# Crystals that contain nitrogen: formation energy, volume per atom and density

Calculations with r2SCAN, run in VASP 6.6.1, supplied the formation energy, volume per atom and density of the 7 crystals that contain nitrogen collected in the table below. The mean atomic mass listed in the table is not a result of the calculations. It follows directly from the chemical formula.

```
crystal     structure  formation energy (eV/atom)  mean atomic mass (u)  volume per atom (Å³)  density (g/cm³)
LiAgPbN2        P-4m2                       0.550                    70                15.177              7.7
Nb6Si2CN3        Amm2                      -0.478                    56                13.084              7.1
Al2AsN          P-4m2                      -0.744                    36                15.597              3.8
TaVN           P4/nmm                      -1.008                    82                11.580             11.8
SrCN2            R-3m                      -1.041                    32                17.247              3.1
Ta3Nb5N8         P3m1                      -1.371                    70                10.845             10.7
Hf2Ti2NbN5       Imm2                      -1.814                    62                10.640              9.6
```

Of all the crystals listed, SrCN2 has the largest volume per atom, namely 17.247 Å³, and Hf2Ti2NbN5 the smallest, namely 10.640 Å³. In most cases, the crystals with the higher density turn out to be the ones with the smaller volume per atom.

The comparison between TaVN and Hf2Ti2NbN5 breaks the pattern. The density is 11.8 g/cm³ for TaVN and 9.6 g/cm³ for Hf2Ti2NbN5, but the volume per atom of TaVN, 11.580 Å³, is larger than the 10.640 Å³ found for Hf2Ti2NbN5. At first sight it seems odd that TaVN is the denser of the two, since its atoms take up more room than those of Hf2Ti2NbN5. The explanation lies in their mass: the atoms of TaVN weigh 82 u on average, against 62 u for Hf2Ti2NbN5, and that is enough to outweigh the larger volume per atom.